### Calculated Young's modulus, lattice parameter a and bulk modulus of crystals of space group R32 that contain nitrogen

Using MACE 0.3.16 with MACE-MPA-0, we computed Young's modulus, lattice parameter a and bulk modulus for 14 crystals of space group R32 that contain nitrogen. The values follow.

| crystal | Young's modulus (GPa) | a (Å) | bulk modulus (GPa) |
|---|---|---|---|
| W2MoN3 | 559 | 4.8762 | 460.4 |
| TaNb2N3 | 460 | 5.1421 | 406.5 |
| Ta2NbN3 | 453 | 5.1504 | 407.2 |
| TaW2N3 | 441 | 4.9398 | 444.1 |
| TaMo2N3 | 437 | 4.9733 | 402.3 |
| CrMo2N3 | 424 | 4.8396 | 353.9 |
| Ta2MoN3 | 383 | 5.0770 | 390.4 |
| Ta2WN3 | 350 | 5.0423 | 372.4 |
| Nb3CN2 | 330 | 5.1777 | 340.3 |
| Hf3CN | 269 | 5.6057 | 220.9 |
| Ta3C2N | 266 | 5.2513 | 313.1 |
| Zr3Hf3C2N2 | 261 | 5.6375 | 210.4 |
| Zr3CN | 242 | 5.6894 | 185.6 |
| Sc5BN6 | 141 | 6.0407 | 154.9 |

With 559 GPa, W2MoN3 tops the table in Young's modulus. At the bottom is Sc5BN6, with 141 GPa. Broadly, a crystal with a higher bulk modulus also has a higher Young's modulus. Compared with TaNb2N3, TaW2N3 has a higher bulk modulus (444.1 GPa, 406.5 GPa) and still a lower Young's modulus (441 GPa, 460 GPa). The 5 crystals that contain carbon have a mean Young's modulus of 274 GPa, the others one of 405 GPa.